I calculated the band gap and ionisation energy of 7 films that contain silicon with HSE06, running VASP 6.6.1, and set out the values in the table below. The atomic positions and cell shapes are those obtained by an earlier relaxation with LDA.

```
crystal           crystal structure              film  band gap (eV)  ionisation energy (eV)
SiO2(001)                  P4_12_12             6.9 Å           5.35                    9.15
SiSe2O6(010)                 P2_1/c             6.5 Å           3.80                    7.86
SiSn(100)                      Pmma   4.1 Å, H-capped           2.54                    5.34
SiGe2(100)                   Pmn2_1   7.8 Å, H-capped           1.92                    4.95
Si3Ge(100)                     C2/m  18.9 Å, H-capped           1.38                    4.99
Si2Ge2SnC(11-20)               P3m1             3.8 Å           1.20                    5.28
Y2Ni2SiTe(11-20)                R3m             8.6 Å           0.41                    3.21
```

I find that band gap and ionisation energy tend to rise together: where the band gap is larger, the ionisation energy is usually higher as well. A counterexample: SiGe2(100) (band gap 1.92 eV, ionisation energy 4.95 eV) and Si2Ge2SnC(11-20) (band gap 1.20 eV, ionisation energy 5.28 eV). The band gap of SiGe2(100) is larger, yet its ionisation energy is lower. No crystal in the table exceeds SiO2(001) in ionisation energy (9.15 eV), and none falls below Y2Ni2SiTe(11-20) (3.21 eV).